Density and volume per atom of crystals of space group P3m1

Calculated with rev-vdW-DF2 in VASP: density and volume per atom for 14 crystals of space group P3m1. Mean atomic mass is not a calculated result. It follows from the formula.

```
crystal      density (g/cm³)  mean atomic mass (u)  volume per atom (Å³)
Lu2Au2GeSn            12.110                   156                21.372
Ga2InB3As6             5.851                    61                17.413
AlGa2SbN2              5.384                    53                16.254
Ge3Te2Se               5.883                    92                25.969
Hf2TeSeS2              7.095                   105                24.482
PbI2                   6.016                   154                42.415
ScGa2B3As6             5.391                    56                17.105
MoSnTe2S2              6.313                    89                23.409
Ge5Se7S3               5.097                    67                21.984
MnWSe2S2               6.939                    77                18.382
TaNbTe2SeS             7.423                   107                23.865
Al3B3SbN5              3.154                    25                13.390
Ga2In2SbAs3            5.345                    89                27.790
PN2Cl                  3.461                    24                11.329
```

Crystals with a higher density mostly have a higher mean atomic mass, with some exceptions. Compare Ga2InB3As6 and Ga2In2SbAs3. Ga2InB3As6 has a higher density (5.851 g/cm³ vs 5.345 g/cm³), but its mean atomic mass is lower: 61 u vs 89 u. Ga2In2SbAs3 is less dense than Ga2InB3As6 despite its heavier atoms. They take up more room: 27.790 Å³ per atom against 17.413 Å³. Of all entries, Lu2Au2GeSn has the highest density, 12.110 g/cm³, and Al3B3SbN5 the lowest density, 3.154 g/cm³.